## Crystals that contain oxygen: band gap, density and volume per atom

Using SIESTA 5.4.2 with revPBE, we computed the band gap, density and volume per atom of 13 crystals that contain oxygen. The table summarizes the results.

| crystal | structure | band gap (eV) | density (g/cm³) | volume per atom (Å³) |
|---|---|---|---|---|
| TiO2 | P3_221 | 3.299 | 2.18 | 20.296 |
| GeSnO4 | F-43m | 1.036 | 2.67 | 26.430 |
| SiO2 | I4_1/amd | 5.468 | 3.70 | 8.979 |
| ScAlO3 | R32 | 4.322 | 3.81 | 10.463 |
| BaCaTi2O6 | Cmcm | 1.793 | 4.88 | 12.557 |
| CaLa2SnO6 | R-3 | 3.569 | 5.71 | 15.501 |
| NaRhO2 | Fd-3m | 1.252 | 5.74 | 11.422 |
| SrTaZnO4 | I4mm | 0.000 | 6.43 | 14.682 |
| Ba2CaOsO6 | Fm-3m | 0.000 | 6.47 | 15.413 |
| TiTaO4 | Cmmm | 0.000 | 7.00 | 11.584 |
| Ta2O5 | Pmmn | 2.281 | 7.34 | 14.290 |
| HgO | zinc blende | 0.000 | 9.59 | 18.744 |
| TaIrO4 | Cmmm | 0.000 | 10.39 | 11.648 |

Across the table, density and band gap mostly move in opposite directions, a higher density usually meaning a smaller band gap. CaLa2SnO6 runs against this trend: its density is higher than that of GeSnO4 (5.71 g/cm³ against 2.67 g/cm³), yet its band gap, at 3.569 eV, is larger than the 1.036 eV of GeSnO4.

Another exception is Ta2O5. Compared with SrTaZnO4, it has a higher density, 7.34 g/cm³ against 6.43 g/cm³, yet a band gap that is larger, 2.281 eV against 0.000 eV. For the 4 crystals that contain tantalum, the mean band gap is 0.570 eV, compared with 2.304 eV for all other entries.